Change in volume per atom and distance to the site's neighbours for point defects in crystals that contain boron

The change in volume per atom and distance to the site's neighbours below were calculated for 10 point defects in crystals that contain boron with CHGNet 0.3.0, using the chgnet package.

| crystal | crystal structure | defect | change in volume (%) | mean distance to neighbours (Å) |
|---|---|---|---|---|
| LuNi2B2C | I4/mmm | 10% N | -0.36 | 1.33 |
| ScRh3B | Pm-3m | 25% C | -0.33 | 2.02 |
| B6P | R-3m | S-doped, cell of 28 atoms | 0.11 | 1.91 |
| Al2BP3 | P3m1 | 8.33% Se | 0.29 | 2.51 |
| TaB2 | P6/mmm | 12.5% Nb | 0.33 | 2.48 |
| AlBN2 | C222 | O-doped, +3% biaxial strain in the (110) plane, cell of 32 atoms | 0.96 | 1.84 |
| InBPN | P3m1 | 11.1% Sn | 2.67 | 2.40 |
| B2Te5 | I4/m | Zn-doped, cell of 28 atoms | 3.78 | 2.64 |
| NaMgBO3 | C2/c | 16.7% Ge | 4.23 | 1.76 |
| FeB4 | Pnnm | 12.5% P | 16.06 | 1.94 |

The largest distance to the site's neighbours belongs to Zn-doped B2Te5 (2.64 Å), the smallest to LuNi2B2C with 10% N (1.33 Å). In this table, change in volume per atom and distance to the site's neighbours show no clear relation.